The table gives calculated values of the shear modulus, density and elastic constant C44 for 9 crystals of space group R-3m that contain sulfur. The calculations were done in MACE with MACE-MPA-0.

```
crystal     shear modulus (GPa)  density (g/cm³)  C44 (GPa)
CaMgS2                     42.1             2.61       44.3
Mg5TeS4                    38.5             3.24       39.4
LiInS2                     33.7             4.06       26.4
In2TeS                     15.6             5.95       19.7
AlAuS2                     31.0             6.01       18.1
HfSn3Se4S4                 19.2             5.21       16.1
ScAuS2                     24.6             5.52       15.4
GaAuS2                     24.8             6.61       14.6
InAuS2                     16.7             6.29       10.2
```

In most cases, a crystal with a higher elastic constant C44 has a lower density. In2TeS departs from this tendency: its elastic constant C44 is higher than that of HfSn3Se4S4 (19.7 GPa against 16.1 GPa), yet its density is higher (5.95 g/cm³ against 5.21 g/cm³). A further exception is AlAuS2. Its elastic constant C44 is higher than that of ScAuS2 (18.1 GPa compared with 15.4 GPa), yet its density (6.01 g/cm³) is higher than that of ScAuS2 (5.52 g/cm³).